# Calculated minimum optical phonon frequencies for crystals that contain strontium

The minimum optical phonon frequencies of 7 crystals that contain strontium were calculated with PW91 in SIESTA 5.4.2 and are gathered in the table that follows. Unlike the other columns, the mean atomic mass comes from the formula alone and not from the calculations.

| crystal | mean atomic mass (u) | min. optical phonon at Γ (cm⁻¹) |
|---|---|---|
| SrTi2PbO6 (Fm-3m) | 48.65 | -122.09 |
| SrSnS2 (Pmm2) | 67.61 | -76.76 |
| Sr3In (Fm-3m) | 94.42 | 57.98 |
| Ba2SrHf3O9 (P4/mmm) | 69.45 | 46.70 |
| SrAl2 (cubic Laves) | 47.19 | 127.82 |
| Sr2NbSnO6 (P4/mmm) | 48.29 | -116.92 |
| Sr2TiNbSe6 (P4/mmm) | 78.98 | -34.52 |

Whatever the minimum optical phonon frequency, the mean atomic mass varies without any evident dependence on it in this set. A mean minimum optical phonon frequency of -64.10 cm⁻¹ is found for the 3 crystals that contain oxygen, compared with 18.63 cm⁻¹ for all other entries. No crystal here exceeds SrAl2 in minimum optical phonon frequency, and none falls below SrTi2PbO6, whose value of -122.09 cm⁻¹ compares with 127.82 cm⁻¹ for SrAl2. Imaginary phonon frequencies are written as negative numbers in this table, and any such entry means that the structure is not stable in this form.